### Computed volume per atom and formation energy for crystals of two elements

You'll find 15 crystals of two elements listed below together with their volume per atom and formation energy, each calculated with SevenNet-l3i5+D3(BJ) using SevenNet.

| crystal | structure | volume per atom (Å³) | formation energy (eV/atom) |
|---|---|---|---|
| FeSe2 | Pnnm | 16.12 | -0.475 |
| ScN | P6_3/mmc | 13.19 | -1.922 |
| BeF2 | P3_121 | 10.95 | -3.271 |
| GeO2 | rutile | 9.57 | -1.711 |
| As2Se3 | P2_1/c | 23.93 | -0.100 |
| ZrF4 | Ccce | 12.54 | -3.655 |
| Lu2O3 | P-3m1 | 12.43 | -3.718 |
| HfO2 | Fd-3m | 30.34 | -3.204 |
| LaI3 | R-3 | 44.65 | -1.826 |
| BeF2 | P6_222 | 12.30 | -3.257 |
| Sb2Te3 | Pnma | 31.62 | -0.094 |
| SiC | zinc blende | 10.27 | -0.317 |
| Si3N4 | P6_3/m | 10.43 | -1.253 |
| Y2O3 | R-3c | 14.69 | -3.592 |
| CaF2 | rutile | 16.04 | -3.983 |

The formation energy ranges from -3.983 eV/atom for CaF2 up to -0.094 eV/atom for Sb2Te3. I can't see any clear relation between formation energy and volume per atom in this table. Averaged over the 4 crystals that contain fluorine, the formation energy is -3.542 eV/atom. For the others it is -1.656 eV/atom. The formation energy hardly differs between HfO2 (-3.204 eV/atom) and BeF2 (P6_222) (-3.257 eV/atom), whereas the volume per atom does: 30.34 Å³ for HfO2, 12.30 Å³ for BeF2 (P6_222).